# Computed band gaps across crystals of two elements

Here we compare band gaps for 10 crystals of two elements. The values come from calculations with LDA, run in Elk 10.4.9. The structures were relaxed beforehand with rev-vdW-DF2, a different method. The formula fixes the mean atomic mass. It is not an output of the calculations.

```
crystal	structure	mean atomic mass (u)	band gap (eV)
TeSe2	C2/m	95.2	0.317
Ge2C	I4/mmm	52.4	0.000
SnTe	Cmcm	123.2	0.000
SrO	P4/nmm	51.8	3.051
BN	Fmm2	12.4	3.215
MgCl2	R-3m	31.7	5.117
HgS	Cmcm	116.3	0.000
TlCl	Cmcm	119.9	2.135
GeC	P6_3/mmc	42.3	0.364
CrSe2	P6_3/mmc	70.0	0.552
```

In most cases, the mean atomic mass is lower when the band gap is larger. This is a tendency, not a law. Not every crystal fits. TlCl has a larger band gap than Ge2C (2.135 eV against 0.000 eV), but a higher mean atomic mass (119.9 u against 52.4 u).